**The maximum atomic spin moments of crystals of four elements**

The unnamed code was used with revPBE+U to calculate the maximum atomic spin moments of 8 crystals of four elements. The table gives the results. The crystal structures were relaxed beforehand with PBEsol. The mean atomic mass is not a calculated result. It follows from the formula.

```json
[
  {"crystal": "AlFeBi2O6", "structure": "Fm-3m", "mean atomic mass (u)": 60, "max. spin moment of an atom (μB)": 3.8},
  {"crystal": "Gd2Fe3Ru3Si4", "structure": "P2/m", "mean atomic mass (u)": 75, "max. spin moment of an atom (μB)": 7.0},
  {"crystal": "Sc2AlFeO6", "structure": "Fm-3m", "mean atomic mass (u)": 27, "max. spin moment of an atom (μB)": 3.7},
  {"crystal": "La2Fe3Ru3Si4", "structure": "P2/m", "mean atomic mass (u)": 72, "max. spin moment of an atom (μB)": 1.4},
  {"crystal": "Nd2AlFeO6", "structure": "Fm-3m", "mean atomic mass (u)": 47, "max. spin moment of an atom (μB)": 3.8},
  {"crystal": "Lu2Fe3Ru3Si4", "structure": "P2/m", "mean atomic mass (u)": 78, "max. spin moment of an atom (μB)": 1.5},
  {"crystal": "Ce2AlFeO6", "structure": "Fm-3m", "mean atomic mass (u)": 46, "max. spin moment of an atom (μB)": 3.8},
  {"crystal": "Y2Fe3Ru3Si4", "structure": "P2/m", "mean atomic mass (u)": 63, "max. spin moment of an atom (μB)": 1.5}
]
```

The mean atomic mass and the maximum atomic spin moment are not clearly related here. For Gd2Fe3Ru3Si4, the maximum atomic spin moment is 7.0 μB. No other crystal here reaches that. At the other end stands La2Fe3Ru3Si4, with 1.4 μB.

Whether all of these crystals can be made is not shown by such calculations. Some have never been more than hypothetical.